This brief collects calculated values of mean nearest-neighbour distance, shear modulus, bulk modulus and minimum optical phonon frequency for 10 crystals of three elements. All calculations were done with PET-OMat-S in UPET.

```
crystal   structure  mean nearest-neighbour distance (Å)  shear modulus (GPa)  bulk modulus (GPa)  min. optical phonon at Γ (cm⁻¹)
TaVC2          R-3m                                2.152                181.5                 285                           126.11
TaRhRu2      P4/mmm                                2.746                118.2                 256                           117.97
Hf3TiN2        Amm2                                2.175                107.5                 190                            56.06
FePdB2         Amm2                                1.982                 89.3                 221                           154.65
Co8Si7Ge         Pm                                2.288                 82.7                 176                           100.06
Co6CuPd        Pmm2                                2.465                 76.0                 177                            79.73
Co4NiPd3       Amm2                                2.528                 72.3                 175                            84.19
Li2MnSn     Heusler                                2.791                 19.4                  40                           102.43
Mg5Se2S3         Cm                                2.492                 17.3                  50                            64.06
RbLi4La      P6/mmm                                3.307                  5.5                   9                            39.88
```

The highest shear modulus in the table belongs to TaVC2, at 181.5 GPa, and the lowest to RbLi4La, at 5.5 GPa. In most cases, a crystal whose shear modulus is higher also has a higher bulk modulus. Compare Hf3TiN2 with FePdB2: the shear modulus is 107.5 GPa for Hf3TiN2 and 89.3 GPa for FePdB2, so Hf3TiN2 has the higher shear modulus. Its bulk modulus, however, is lower, 190 GPa against 221 GPa.